### Computed values for crystals of space group I-4 that contain selenium: density, lattice parameter a and Debye temperature

We look at 17 crystals of space group I-4 that contain selenium in this table. The columns hold the density, lattice parameter a and Debye temperature. Every value was calculated with UPET using PET-OMat-S.

```json
[
  {"crystal": "CaMgGaAgSe4", "density (g/cm³)": 4.076, "a (Å)": 6.2462, "elastic Debye temperature (K)": 178},
  {"crystal": "MgZnCd2Se4", "density (g/cm³)": 4.767, "a (Å)": 6.0372, "elastic Debye temperature (K)": 218},
  {"crystal": "CdCuAgSnSe4", "density (g/cm³)": 5.515, "a (Å)": 6.0358, "elastic Debye temperature (K)": 190},
  {"crystal": "BeAg2SnSe4", "density (g/cm³)": 5.441, "a (Å)": 6.0299, "elastic Debye temperature (K)": 204},
  {"crystal": "ZnAg2SiSe4", "density (g/cm³)": 5.210, "a (Å)": 6.0107, "elastic Debye temperature (K)": 210},
  {"crystal": "MnCuAgSnSe4", "density (g/cm³)": 5.321, "a (Å)": 5.9195, "elastic Debye temperature (K)": 195},
  {"crystal": "InTlCu2Se4", "density (g/cm³)": 6.092, "a (Å)": 5.9175, "elastic Debye temperature (K)": 199},
  {"crystal": "Ga2HgSe4", "density (g/cm³)": 5.716, "a (Å)": 5.8893, "elastic Debye temperature (K)": 197},
  {"crystal": "GaCu2BiSe4", "density (g/cm³)": 5.888, "a (Å)": 5.8462, "elastic Debye temperature (K)": 147},
  {"crystal": "LiCdAgSiSe4", "density (g/cm³)": 4.656, "a (Å)": 5.8428, "elastic Debye temperature (K)": 213},
  {"crystal": "MgCuAgSiSe4", "density (g/cm³)": 4.657, "a (Å)": 5.8128, "elastic Debye temperature (K)": 236},
  {"crystal": "ScGaCu2Se4", "density (g/cm³)": 4.898, "a (Å)": 5.7122, "elastic Debye temperature (K)": 215},
  {"crystal": "Ga4Si2SeS", "density (g/cm³)": 4.003, "a (Å)": 5.6741, "elastic Debye temperature (K)": 349},
  {"crystal": "ZnCu2GeSe4", "density (g/cm³)": 5.349, "a (Å)": 5.6701, "elastic Debye temperature (K)": 269},
  {"crystal": "VGaCu2Se4", "density (g/cm³)": 5.202, "a (Å)": 5.6358, "elastic Debye temperature (K)": 228},
  {"crystal": "ZnCu2SiSe4", "density (g/cm³)": 5.107, "a (Å)": 5.6190, "elastic Debye temperature (K)": 285},
  {"crystal": "Al4SeC2S", "density (g/cm³)": 3.129, "a (Å)": 5.1328, "elastic Debye temperature (K)": 600}
]
```

A rough rule holds in this set. A larger lattice parameter a tends to come with a lower Debye temperature. Treat it as a tendency only. The trend does not hold for every pair. Compare MgZnCd2Se4 with GaCu2BiSe4. The lattice parameter a of MgZnCd2Se4 is 6.0372 Å, that of GaCu2BiSe4 is 5.8462 Å. But the Debye temperature of MgZnCd2Se4 is higher, at 218 K against 147 K.

Keep in mind that not every crystal here has been made. Some exist only on paper, and the calculations cannot tell which.